Computed maximum shift of a host atom and outward shift of the neighbours for point defects in crystals that contain bismuth

The table below lists the maximum shift of a host atom and outward shift of the neighbours of 12 point defects in crystals that contain bismuth, calculated with rev-vdW-DF2 in VASP.

```
crystal      crystal structure                                                       defect  max. shift of a host atom (Å)  mean outward shift of neighbours (Å)
BiSb3Te3Se3                 Cm         Sb vacancy (next to 4 Se and 2 Te), cell of 29 atoms                            0.5                                  0.08
Ge2BiSb3Te8                 Pm                   Te vacancy (site 8 of 8), cell of 27 atoms                            0.4                                 -0.10
Bi3Sb3Se4S2               P3m1                   Se vacancy (site 1 of 4), cell of 35 atoms                            0.4                                 -0.16
ScGeBi3Te7                P3m1                   Bi vacancy (site 2 of 3), cell of 35 atoms                            0.2                                 -0.03
GeBiSbSe4                  R3m                                 Bi vacancy, cell of 27 atoms                            0.2                                  0.00
Bi3TeSe2                  P3m1                   Bi vacancy (site 6 of 6), cell of 35 atoms                            0.2                                  0.10
SnBiSbSe4                  R3m                                 Sb vacancy, cell of 27 atoms                            0.2                                  0.04
GeBi2Sb2Te7              P-3m1                  Te vacancy (next to 6 Bi), cell of 35 atoms                            0.2                                 -0.16
Ge2BiSbS5                  R3m                          Sb-on-Bi antisite, cell of 36 atoms                            0.2                                 -0.04
BiSb5Te9                  P3m1                   Te vacancy (site 1 of 9), cell of 44 atoms                            0.1                                 -0.13
Bi2Sb2Te5Se                 Pm  Te-on-Sb antisite (next to 1 Se and 5 Te), cell of 30 atoms                            0.1                                  0.02
BiClO                   P4/nmm                                 Cl vacancy, cell of 23 atoms                            0.1                                 -0.01
```

Within this set, the outward shift of the neighbours does not follow the maximum shift of a host atom in any clear way. The mean outward shift of the neighbours is 0.01 Å among the 6 crystals that contain selenium and -0.08 Å among the others.